### Point defects in crystals that contain cadmium: change in volume per atom and distance to the site's neighbours

The table lists the change in volume per atom and distance to the site's neighbours of 14 point defects in crystals that contain cadmium, calculated with SevenNet-0 in SevenNet.

```
crystal     crystal structure                                                               defect  change in volume (%)  mean distance to neighbours (Å)
MgZn5Cd2O8               P3m1                                           Fe-doped, cell of 48 atoms                 -0.01                            1.938
MgZn6CdO8                  Cm                                            N-doped, cell of 32 atoms                  0.17                            2.005
MgZn4CdO6                P3m1                                                              5.56% N                  0.32                            2.020
MgCdSn2O6                  R3                                           In-doped, cell of 40 atoms                  0.78                            2.210
Cd2SnO4                  Pbam                                           Bi-doped, cell of 28 atoms                  2.26                            2.225
MgCd4O5                  C2/m                                           In-doped, cell of 30 atoms                  0.16                            2.237
MgZn3CdO5                 R3m                                                                 5% P                  2.49                            2.347
Cd3TeO6                P2_1/c                                                             16.7% In                  0.53                            2.374
CdSnO3                   Pnma                                           Ga-doped, cell of 40 atoms                 -0.57                            2.500
Cd6Se5S                    R3                                           Au-doped, cell of 24 atoms                 -1.00                            2.559
Mg2ZnCdS4               I-42m  Sb-doped, +1.2% biaxial strain in the (001) plane, cell of 32 atoms                  2.57                            2.686
Cd2TeSe                  P3m1                                           Sb-doped, cell of 36 atoms                  1.21                            2.778
CaCd2P2                 P-3m1                                           Zn-doped, cell of 30 atoms                 -1.20                            2.809
ZnCd2TeSeS               Pmm2                                           Cl-doped, cell of 24 atoms                  2.59                            2.864
```

In this table, the change in volume per atom does not follow the distance to the site's neighbours in any clear way.